Below are the band gap and energy above the bulk for 13 sheets that contain gallium. I computed every value with rVV10 in the unnamed code.

| crystal | form | band gap (eV) | energy above the bulk (J/m²) |
|---|---|---|---|
| GaSe | 2 layers | 1.07 | 0.32 |
| Ga4Se3S | single layer | 1.72 | 0.31 |
| GaIn5Se6 | 2 layers | 0.73 | 0.33 |
| GaGeSbTe4 | 2 layers | 0.00 | 0.53 |
| GaS | 3 layers | 1.40 | 0.32 |
| Al2GaTe3 | 2 layers | 1.38 | 0.32 |
| CrGa2S4 | single layer | 0.00 | 0.38 |
| Ga2AsI | 2 layers | 0.00 | 0.34 |
| Ga2TeSe | single layer | 1.06 | 0.33 |
| GaInSe2 | 2 layers | 0.69 | 0.34 |
| GaInS2 | 3 layers | 0.82 | 0.32 |
| GaAsP2Se6 | 4 layers | 0.54 | 0.34 |
| TiGaCl6 | single layer | 0.31 | 0.24 |

On the whole the energy above the bulk falls as the band gap rises, with some exceptions. Ga2TeSe and TiGaCl6 do not fit the trend: band gap 1.06 eV against 0.31 eV, yet energy above the bulk 0.33 J/m² against 0.24 J/m², so the energy above the bulk of Ga2TeSe is higher.